## The mean nearest-neighbour distance and maximum zone-centre phonon frequency without LO shift of crystals of space group Cm that contain sulfur

Using UPET and the PET-OMat-S+D3(BJ) method, we computed the mean nearest-neighbour distance and maximum zone-centre phonon frequency without LO shift for 11 crystals of space group Cm that contain sulfur, and the table gathers them in one place. Unlike the other columns, the mean atomic mass requires no calculation of the crystal. The formula alone fixes it.

```
crystal      mean nearest-neighbour distance (Å)  mean atomic mass (u)  max. phonon at Γ, no LO shift (cm⁻¹)
Sn4Se7S                                    2.692                    88                                   277
Ga8Te2Se3S3                                2.447                    72                                   310
MnCdS2                                     2.425                    58                                   312
ZrHfSeS3                                   2.560                    74                                   318
Sn3Se2S4                                   2.613                    71                                   318
ZrHf3Se3S5                                 2.572                    85                                   325
W5Se4S6                                    2.438                    95                                   415
Mo2TeSeS2                                  2.475                    77                                   432
Al8Te2Se3S3                                2.431                    50                                   456
Al6Se5S                                    2.419                    49                                   461
Al2SeS                                     2.360                    41                                   477
```

Of all the crystals in the table, Sn4Se7S has the largest mean nearest-neighbour distance, at 2.692 Å, and Al2SeS has the smallest, at 2.360 Å. There is a general tendency in the table for a higher mean atomic mass to go along with a larger mean nearest-neighbour distance. The tendency does not hold everywhere. Compared with Sn3Se2S4, W5Se4S6 has a higher mean atomic mass (95 u against 71 u) but a smaller mean nearest-neighbour distance (2.438 Å against 2.613 Å).